Worked example: density, effective hole mass and volume per atom of crystals of four elements

This exercise uses 16 crystals of four elements. Their density, effective hole mass and volume per atom come from calculations with LDA in CP2K. The mean atomic mass is not a calculated result. It follows from the formula.

```
crystal       structure  mean atomic mass (u)  density (g/cm³)  hole mass (mₑ)  volume per atom (Å³)
ScAl3Ga2N6           Cm                  29.1              4.3           2.867                  11.1
YGa2InO6             R3                  43.9              6.4           1.791                  11.3
YScB2O6             R-3                  25.1              4.0           1.527                  10.5
LaYH6O6             P-6                  23.6              4.4           0.962                   8.8
Al2GaB3N6          P31m                  20.0              4.1           0.873                   8.1
Cs2SI3Br3           R3m                 102.0              4.9           0.853                  34.4
Al4Te2SeS            P3                  59.3              3.8           0.341                  26.0
Sc2AlInN4          Cmmm                  36.0              5.6           0.297                  10.6
MgSiAsP      I2_12_12_1                  39.6              3.0           0.275                  21.6
ScAl2Ga3As6        P31m                  63.1              4.5           0.266                  23.1
Ga4Te2SeS          P3m1                  80.6              5.2           0.259                  25.7
MgZnCd2Te4           Pm                 103.1              5.4           0.241                  31.8
MgCdSn2P4           I-4                  62.3              4.3           0.200                  24.3
AlIn4AsP4          Imm2                  68.5              4.7           0.139                  24.3
AlGaSbAs           P3m1                  73.3              4.9           0.138                  25.0
Ga4SbAsP2           I-4                  67.2              5.0           0.121                  22.1
```

ScAl3Ga2N6 has the largest effective hole mass in the table, 2.867 mₑ. The smallest effective hole mass belongs to Ga4SbAsP2, with 0.121 mₑ. Crystals with a higher mean atomic mass mostly have a smaller effective hole mass. The trend fails for Cs2SI3Br3 and MgCdSn2P4. Their mean atomic mass values are 102.0 u and 62.3 u. Their effective hole mass values are 0.853 mₑ and 0.200 mₑ. The effective hole mass of Cs2SI3Br3 is larger, although its mean atomic mass is higher. Another exception is MgZnCd2Te4 compared with Ga4SbAsP2. Its mean atomic mass is higher: 103.1 u, while Ga4SbAsP2 has 67.2 u. Still, its effective hole mass of 0.241 mₑ is larger than the 0.121 mₑ of Ga4SbAsP2. Now group the crystals. Those that contain yttrium number 3. Their effective hole mass averages 1.427 mₑ, against 0.528 mₑ for the others.